The following table gives calculated elastic constant C12, mean nearest-neighbour distance and elastic constant C11 for 7 crystals with the zinc-blende structure. The calculations used r2SCAN+D3(BJ) and were carried out with GPAW.

| crystal | C12 (GPa) | mean nearest-neighbour distance (Å) | C11 (GPa) |
|---|---|---|---|
| CdS | 58.1 | 2.5298 | 76 |
| HgSe | 48.0 | 2.6708 | 60 |
| InP | 56.2 | 2.5445 | 101 |
| BP | 76.6 | 1.9575 | 367 |
| CdSe | 49.3 | 2.6384 | 65 |
| ZnS | 68.4 | 2.3174 | 112 |
| HgTe | 37.3 | 2.8312 | 52 |

Of the crystals listed, BP has the highest elastic constant C12 (76.6 GPa) and HgTe the lowest (37.3 GPa). Sorted by the mean nearest-neighbour distance, the crystals appear in exactly the reverse order of that given by the elastic constant C12.